Calculated maximum shift of a host atom and maximum gap near the Fermi level of gallium vacancies

The table lists maximum shift of a host atom and maximum gap near the Fermi level for 6 gallium vacancies. All values were calculated with r2SCAN+D3(BJ) in the unnamed code.

| crystal | crystal structure | defect | max. shift of a host atom (Å) | max. gap near the Fermi level (eV) |
|---|---|---|---|---|
| Al2GaInN4 | I-4 | Ga vacancy, cell of 39 atoms | 0.3 | 1.383 |
| CaGa2O4 | spinel | Ga vacancy, cell of 27 atoms | 0.3 | 2.878 |
| Ga8Se5S3 | P3m1 | Ga vacancy (site 1 of 8), cell of 47 atoms | 0.6 | 1.216 |
| Ga3AsN2 | Cmc2_1 | Ga vacancy (3-fold site), cell of 35 atoms | 0.7 | 0.650 |
| Ga2TeSe | P6_3mc | Ga vacancy (next to 1 Ga and 3 Se), cell of 71 atoms | 1.0 | 0.686 |
| GaIn3Se3S | P3m1 | Ga vacancy, cell of 31 atoms | 1.1 | 0.536 |

A tendency is seen: as the maximum gap near the Fermi level rises, the maximum shift of a host atom mostly falls. The trend is not followed by the Ga vacancy in Ga2TeSe and the Ga vacancy in Ga3AsN2. The maximum gap near the Fermi level of the Ga vacancy in Ga2TeSe is larger (0.686 eV, against 0.650 eV for the Ga vacancy in Ga3AsN2), while the maximum shift of a host atom of the Ga vacancy in Ga2TeSe, at 1.0 Å, is larger than the 0.7 Å of the Ga vacancy in Ga3AsN2. The maximum gap near the Fermi level ranges from 0.536 eV for the Ga vacancy in GaIn3Se3S to 2.878 eV for the Ga vacancy in CaGa2O4. A mean maximum gap near the Fermi level of 0.813 eV is found for the 3 crystals that contain selenium, against 1.637 eV for the rest.